## Computed elastic constant C33 and elastic constant C12 for crystals that contain selenium

The data set covers 10 crystals that contain selenium. For each of them it gives the elastic constant C33 and elastic constant C12, calculated with PET-OMat-S+D3(BJ) using UPET.

| crystal | C33 (GPa) | C12 (GPa) |
|---|---|---|
| Al4TeSe2S (R3m) | 33.79 | 20.28 |
| GaInSe2 (P-6m2) | 39.92 | 22.80 |
| In8Te3Se3S2 (P3m1) | 40.41 | 21.75 |
| Hf2SeS3 (P3m1) | 50.25 | 29.52 |
| Cd4Te2SeS (P-42m) | 55.13 | 42.36 |
| ScInSe3 (P3m1) | 55.25 | 29.60 |
| Mo4Te2Se3S3 (P3m1) | 57.78 | 52.09 |
| MoTeSe (P-6m2) | 74.53 | 43.72 |
| MgZn3Hg2Se6 (P31m) | 102.88 | 41.92 |
| MgZn3Be2Se6 (P31m) | 124.15 | 50.57 |

On the whole, elastic constant C12 follows elastic constant C33: where the elastic constant C33 is higher, the elastic constant C12 tends to be higher. Against this tendency, MgZn3Hg2Se6 has a higher elastic constant C33 than Mo4Te2Se3S3 (102.88 GPa against 57.78 GPa) but a lower elastic constant C12 (41.92 GPa against 52.09 GPa). For Cd4Te2SeS the elastic constant C33 is 55.13 GPa, for ScInSe3 it is 55.25 GPa, almost the same. The elastic constant C12 differs clearly, with 42.36 GPa for Cd4Te2SeS and 29.60 GPa for ScInSe3. The 3 crystals that contain indium have a mean elastic constant C12 of 24.72 GPa. For the others, the mean is 40.07 GPa. The highest elastic constant C12 in the table belongs to Mo4Te2Se3S3, at 52.09 GPa, and the lowest to Al4TeSe2S, at 20.28 GPa.